# Elastic constant C33, elastic constant C13 and effective hole mass of crystals of space group R3: calculated values

We calculated the elastic constant C33, elastic constant C13 and effective hole mass of 8 crystals of space group R3 with PBEsol, running the unnamed code, and the values are set out in the table below.

| crystal | C33 (GPa) | C13 (GPa) | hole mass (mₑ) |
|---|---|---|---|
| MgZnSi2O6 | 322 | 83.3 | 2.2 |
| MgZnGe2O6 | 271 | 88.2 | 2.2 |
| Mg2SiGeO6 | 314 | 79.8 | 2.2 |
| LaAl2GaO6 | 330 | 101.5 | 2.1 |
| MgZnSn2O6 | 219 | 89.6 | 2.0 |
| AlGaO3 | 298 | 80.3 | 1.7 |
| AlGaIn2S6 | 137 | 55.1 | 0.6 |
| Ga7As3P4 | 161 | 36.8 | 0.2 |

Where the elastic constant C33 was higher, the effective hole mass was mostly larger too. One exception was LaAl2GaO6: its elastic constant C33 was higher than that of MgZnGe2O6 (330 GPa against 271 GPa), yet its effective hole mass, 2.1 mₑ, was smaller than the 2.2 mₑ of MgZnGe2O6. The 4 crystals that contain gallium had a mean effective hole mass of 1.1 mₑ, the others one of 2.2 mₑ.